### Results for crystals of space group P4/mmm that contain arsenic, bulk modulus and lattice parameter a

The table lists 8 crystals of space group P4/mmm that contain arsenic. For each, the bulk modulus and lattice parameter a come from LDA calculations run in SIESTA.

| crystal | bulk modulus (GPa) | a (Å) |
|---|---|---|
| CsZn4AsP2 | 50.2 | 4.0113 |
| Sr2AsF | 53.0 | 4.9429 |
| In2AsP | 78.2 | 3.9292 |
| Ca2MgAsN | 79.1 | 4.7022 |
| AlInAs2 | 80.8 | 3.8722 |
| YAlAs2 | 81.5 | 3.9023 |
| GaAlAs2 | 85.6 | 3.7338 |
| ScAlAs2 | 90.5 | 3.7400 |

Sr2AsF has the largest lattice parameter a in the table (4.9429 Å). The smallest lattice parameter a belongs to GaAlAs2 (3.7338 Å). In most cases, the crystal with the higher bulk modulus has the smaller lattice parameter a. An exception is Sr2AsF: its bulk modulus is higher than that of CsZn4AsP2 (53.0 GPa against 50.2 GPa), yet its lattice parameter a is larger (4.9429 Å against 4.0113 Å). Split the table by whether the crystals contain aluminium: the 4 that do average 3.8121 Å in lattice parameter a, the others 4.3964 Å.